**Calculated density, Grüneisen parameter and bulk modulus across crystals that contain titanium**

Listed below are 6 crystals that contain titanium with their density, Grüneisen parameter and bulk modulus, all calculated with PBEsol in VASP 6.6.1.

```
crystal  structure  density (g/cm³)  Grüneisen parameter at 300 K  bulk modulus (GPa)
Ti2Fe       I4/mcm              5.8                           1.2               156.6
TiMo2       I4/mmm              8.7                           1.5               210.4
Ti3NbC4      Pm-3m              5.8                           1.7               282.4
TiAlCu2    Heusler              6.3                           1.8               148.3
TiGaCu2    Heusler              7.8                           2.0               151.5
TiInCu2    Heusler              8.2                           2.0               135.5
```

In general, a higher bulk modulus goes with a smaller Grüneisen parameter in this table. Ti3NbC4 and Ti2Fe run against this tendency: Ti3NbC4 has the higher bulk modulus of the two (282.4 GPa against 156.6 GPa), yet its Grüneisen parameter is larger (1.7 against 1.2). The 3 crystals that contain copper have a mean Grüneisen parameter of 1.9, the others one of 1.5.